### Crystals of four elements: bulk modulus, mean nearest-neighbour distance and longitudinal speed of sound

Shown below are 15 crystals of four elements with their bulk modulus, mean nearest-neighbour distance and longitudinal speed of sound. All values were calculated with MACE-MPA-0 using MACE 0.3.16.

\begin{tabular}{lrrr}
\hline
crystal & bulk modulus (GPa) & mean nearest-neighbour distance (Å) & longitudinal speed of sound (km/s) \\
\hline
HgSnPb2Te4 (P2/m) & 37.6 & 3.1642 & 2.6 \\
SrCa2PbO (P4/mmm) & 50.0 & 2.6967 & 4.4 \\
GaBSbP (P3m1) & 75.8 & 2.1807 & 5.2 \\
AlIn3P3N (P3m1) & 78.4 & 2.3543 & 5.2 \\
HfTaVC2 (R3m) & 220.7 & 2.1667 & 5.5 \\
TiFeCoNi (Pmm2) & 169.1 & 2.5319 & 5.7 \\
Mg2HfSiO6 (Cc) & 100.5 & 1.8466 & 5.8 \\
Ba4Sn5PbO15 (P4/mmm) & 134.7 & 2.2538 & 5.8 \\
Zr6AlSnC2 (Fm-3m) & 130.0 & 2.4567 & 5.8 \\
AlNi12SiGe2 (I4/mmm) & 182.7 & 2.4906 & 5.9 \\
ScInGe2O7 (C2) & 134.2 & 1.8298 & 6.5 \\
YAl2BiO6 (P-3m1) & 165.7 & 1.9616 & 6.5 \\
Al2GaInO6 (R3) & 195.3 & 1.9219 & 7.6 \\
SiAsPO7 (P2\_1) & 134.9 & 1.6251 & 8.0 \\
Al2B2PN3 (Pm) & 156.4 & 1.6921 & 9.0 \\
\hline
\end{tabular}

Crystals with a higher longitudinal speed of sound tend to have a smaller mean nearest-neighbour distance. The trend does not hold everywhere. Compared with HfTaVC2, AlNi12SiGe2 has a higher longitudinal speed of sound (5.9 km/s against 5.5 km/s), but its mean nearest-neighbour distance is larger (2.4906 Å against 2.1667 Å). Of the crystals in the table, HgSnPb2Te4 has the largest mean nearest-neighbour distance at 3.1642 Å, and SiAsPO7 has the smallest, at 1.6251 Å. For TiFeCoNi the longitudinal speed of sound is 5.7 km/s and for Mg2HfSiO6 it is 5.8 km/s, almost the same. Their mean nearest-neighbour distance, at 2.5319 Å and 1.8466 Å, is clearly different.